# Crystals that contain lead: density of states near the Fermi level, maximum atomic spin moment, volume per atom and density

The table lists the density of states near the Fermi level, maximum atomic spin moment, volume per atom and density of 9 crystals that contain lead, which we calculate with PBEsol in VASP.

| crystal | structure | DOS within 0.2 eV of the Fermi level (states/eV per atom) | max. spin moment of an atom (μB) | volume per atom (Å³) | density (g/cm³) |
|---|---|---|---|---|---|
| Gd2Pd2Pb | P4/mbm | 0.61 | 6.8 | 22.194 | 10.99 |
| Mn2GaNi4Pb | R-3m | 0.58 | 3.4 | 12.881 | 10.02 |
| MnCo2Pb | Heusler | 0.37 | 3.2 | 13.544 | 11.65 |
| Fe3Pb2 | R-3m | 0.61 | 2.2 | 16.747 | 11.54 |
| Pr2SnPb2 | P4/mbm | 3.64 | 2.1 | 29.765 | 9.09 |
| RuSnPb2O6 | P4/mmm | 0.35 | 0.8 | 12.834 | 9.45 |
| VPbO4 | Cmmm | 0.26 | 0.7 | 11.992 | 7.43 |
| TaRuPb2O6 | Pmm2 | 0.30 | 0.7 | 12.783 | 10.29 |
| CoNi3GePb | P3m1 | 0.84 | 0.2 | 13.159 | 10.83 |

The data show a broad trend in which the volume per atom is larger where the density of states near the Fermi level is higher. Compared with Gd2Pd2Pb, CoNi3GePb has a higher density of states near the Fermi level (0.84 states/eV per atom against 0.61 states/eV per atom) but a smaller volume per atom (13.159 Å³ against 22.194 Å³), contrary to the trend. With 3.64 states/eV per atom, Pr2SnPb2 tops the table in density of states near the Fermi level, and VPbO4 comes last with 0.26 states/eV per atom.